For 8 crystals that contain aluminium, the band gaps were calculated with r2SCAN using VASP, and the results are collected in the table below. Note on method: the structures were relaxed with PBEsol ahead of, and independently of, the calculations reported here. The column for mean atomic mass follows from each formula alone and is independent of the calculations.

```
crystal   structure  mean atomic mass (u)  band gap (eV)
Al2CoCu     Heusler                 44.11          0.000
Al3Sb2P        P3m1                 59.24          0.696
LiAlS2          R3m                 24.51          2.184
Ti3Al2Cu       P2/m                 43.52          0.000
La3AlN        Pm-3m                 91.54          0.000
TaAl5          R-3c                 52.64          0.000
AlB2AsP2      I-4m2                 30.91          0.832
Al2O3          Pbcn                 20.39          6.361
```

There is a general tendency for the band gap to be smaller where the mean atomic mass is higher, although the pattern is not strict. One departure from the trend involves Al3Sb2P and Ti3Al2Cu. The mean atomic mass is 59.24 u for Al3Sb2P and 43.52 u for Ti3Al2Cu, whereas the band gap is 0.696 eV and 0.000 eV respectively, so the band gap of Al3Sb2P is larger despite its higher mean atomic mass.